# Computed Fermi velocity and density of states near the Fermi level of selected crystals that contain gallium

For 9 crystals that contain gallium, the Fermi velocity and density of states near the Fermi level were calculated with PW91 using SIESTA. The results are given in the table. Atomic positions and cell parameters were taken from earlier relaxations with PBEsol. The mean atomic mass in the table is determined by the composition alone and is not an output of the calculations.

| crystal | structure | mean Fermi velocity (×10⁵ m/s) | mean atomic mass (u) | DOS within 0.2 eV of the Fermi level (states/eV per atom) |
|---|---|---|---|---|
| GaIn2 | Fmmm | 12.3 | 100 | 0.379 |
| TaGa3 | I4/mmm | 4.3 | 98 | 0.190 |
| Ga2RhRu | P4/mmm | 6.3 | 86 | 0.335 |
| Ga2SbP | R-3m | 9.5 | 73 | 0.421 |
| GaCu2 | I4/mmm | 11.0 | 66 | 0.246 |
| GaNi3 | Cu3Au type | 2.5 | 61 | 0.861 |
| MnGaCo2 | Heusler | 2.0 | 61 | 0.566 |
| CaGa | Cmcm | 5.4 | 55 | 0.447 |
| GaCuO2 | P3m1 | 1.4 | 41 | 0.393 |

- For most pairs of crystals in the table, the one with the higher mean atomic mass also has the higher Fermi velocity.
- Although the mean atomic mass of TaGa3 (98 u) is higher than that of GaCu2 (66 u), the Fermi velocity of TaGa3 (4.3 ×10⁵ m/s) is lower than that of GaCu2 (11.0 ×10⁵ m/s).
- Of the crystals in the table, GaIn2 has the highest Fermi velocity (12.3 ×10⁵ m/s) and GaCuO2 the lowest Fermi velocity (1.4 ×10⁵ m/s).